Distance to the site's neighbours and change in volume per atom calculated for point defects in crystals that contain oxygen

For each of 9 point defects in crystals that contain oxygen, the following table gives the distance to the site's neighbours and change in volume per atom as calculated with RPBE in SIESTA.

| crystal | crystal structure | defect | mean distance to neighbours (Å) | change in volume (%) |
|---|---|---|---|---|
| LiAuO | I4/mmm | 25% Pb | 2.5900 | 16.143 |
| Na6PbO5 | I4mm | 16.7% Cd | 2.2485 | 5.562 |
| Cu2S3O12 | R-3 | Cd-doped, cell of 34 atoms | 2.3413 | 3.294 |
| Zr3HfO8 | Pmm2 | Sb-doped, cell of 24 atoms | 2.1726 | 2.339 |
| SnO2 | P4_2/mnm | Sb-doped, cell of 24 atoms | 2.1253 | 1.652 |
| BaSnO3 | cubic perovskite | 12.5% K | 3.0800 | 0.030 |
| Ba2Zr7O16 | R-3 | Hf-doped, cell of 25 atoms | 2.1297 | −0.266 |
| Ba2SrPbO | P4/mmm | 16.7% Zr, +3.6% biaxial strain in the (001) plane | 2.0840 | −0.269 |
| CrO2 | rutile | 12.5% Fe | 1.9218 | −0.495 |

The smallest change in volume per atom is found for CrO2 with 12.5% Fe (−0.495 %), the largest change in volume per atom for LiAuO with 25% Pb (16.143 %). In most cases, a larger change in volume per atom goes together with a larger distance to the site's neighbours.

This does not hold for Na6PbO5 with 16.7% Cd compared with BaSnO3 with 12.5% K. With a larger change in volume per atom, 5.562 % versus 0.030 %, Na6PbO5 with 16.7% Cd nonetheless has a smaller distance to the site's neighbours, 2.2485 Å versus 3.0800 Å. Splitting the table into the 3 crystals that contain barium and the rest gives mean values of change in volume per atom of −0.168 % and 4.749 %, respectively.